The table lists the calculated formation energy, maximum zone-centre phonon frequency without LO shift and minimum optical phonon frequency of 11 crystals that contain scandium, obtained with PET-OMat-S in UPET.

| crystal | formation energy (eV/atom) | max. phonon at Γ, no LO shift (cm⁻¹) | min. optical phonon at Γ (cm⁻¹) |
|---|---|---|---|
| ScSbTe2Se (Imm2) | −0.5072 | 218 | −58 |
| Sc3V3Bi2 (Amm2) | 0.0641 | 255 | 35 |
| ScTaMn4 (P-6m2) | −0.2198 | 323 | 77 |
| Sc3AlGe (Pm-3m) | −0.1366 | 371 | −32 |
| ScTaS2 (P-6m2) | −0.9447 | 393 | −58 |
| Sc3SnB (Pm-3m) | −0.6101 | 495 | 127 |
| ScAlInN3 (Imm2) | −0.8556 | 582 | −159 |
| Y3Sc4AlN8 (Pm) | −1.7050 | 651 | 105 |
| LuScGa6N8 (C2/m) | −0.4704 | 681 | −159 |
| YScBN3 (P3m1) | −0.5974 | 695 | −514 |
| ScGe3B3 (R3m) | 0.3690 | 978 | 81 |

ScGe3B3 has the highest formation energy in the table (0.3690 eV/atom), and Y3Sc4AlN8 has the lowest formation energy (−1.7050 eV/atom). For these crystals, formation energy and maximum zone-centre phonon frequency without LO shift are not clearly related. The 4 crystals that contain nitrogen have a mean formation energy of −0.9071 eV/atom, the others one of −0.2836 eV/atom.

A negative entry corresponds to an imaginary phonon frequency, and hence to a structure that is not stable in this form. These calculations do not show whether all of these crystals can be made, and some exist only on paper.